Below are the electron affinity and mean nearest-neighbour distance of 7 sheets that contain nitrogen. Each value comes from an rVV10 calculation carried out in the unnamed code.

```json
[
  {"crystal": "AgNO2", "form": "2 layers", "electron affinity (eV)": 5.5, "mean nearest-neighbour distance (Å)": 1.4826},
  {"crystal": "AlN", "form": "3 layers", "electron affinity (eV)": 2.9, "mean nearest-neighbour distance (Å)": 1.8130},
  {"crystal": "FeSn2C6N6", "form": "2 layers", "electron affinity (eV)": 1.8, "mean nearest-neighbour distance (Å)": 1.3661},
  {"crystal": "PdN2O6", "form": "2 layers", "electron affinity (eV)": 5.7, "mean nearest-neighbour distance (Å)": 1.3493},
  {"crystal": "BN", "form": "single layer", "electron affinity (eV)": 1.3, "mean nearest-neighbour distance (Å)": 1.4524},
  {"crystal": "CoC2S2N2", "form": "single layer", "electron affinity (eV)": 4.9, "mean nearest-neighbour distance (Å)": 1.4102},
  {"crystal": "Ge2BrN", "form": "2 layers", "electron affinity (eV)": 4.6, "mean nearest-neighbour distance (Å)": 2.1997}
]
```

Among these crystals, PdN2O6 has the smallest mean nearest-neighbour distance, 1.3493 Å, and Ge2BrN the largest, 2.1997 Å. Knowing the mean nearest-neighbour distance of one of these crystals tells us little about its electron affinity. The comparison of FeSn2C6N6 with PdN2O6 shows that a similar mean nearest-neighbour distance (1.3661 Å and 1.3493 Å) does not imply a similar electron affinity (1.8 eV and 5.7 eV).